**Calculated bulk modulus and formation energy for crystals of three elements**

Here you will find calculated values of the bulk modulus and formation energy for 12 crystals of three elements. The calculations were done with SevenNet-0 in SevenNet.

| crystal | structure | bulk modulus (GPa) | formation energy (eV/atom) |
|---|---|---|---|
| TaNbO4 | P2_1/c | 213 | -2.56 |
| ThSn2O6 | P-31m | 150 | -2.38 |
| Nb5MoN6 | Cmmm | 307 | -0.83 |
| LiIr2Si | Heusler | 227 | -0.67 |
| Al6AsP5 | R3 | 86 | -0.62 |
| SrCuPt | Imma | 95 | -0.52 |
| CrMo5N6 | C2/m | 328 | -0.47 |
| Ta2Si3Ge | Amm2 | 164 | -0.27 |
| HfTiCu3 | P2_1/m | 134 | -0.13 |
| Re2WMo5 | P-4m2 | 321 | -0.12 |
| Si5SnC6 | C2 | 202 | -0.07 |
| Co4RuMo3 | C2 | 251 | 0.02 |

Comparing the bulk modulus with the formation energy across the table, no clear pattern appears. Averaged over the 4 crystals that contain molybdenum, the bulk modulus is 302 GPa. For the remaining crystals the mean is 159 GPa. CrMo5N6 has the highest bulk modulus in this set, 328 GPa, while Al6AsP5 has the lowest, 86 GPa.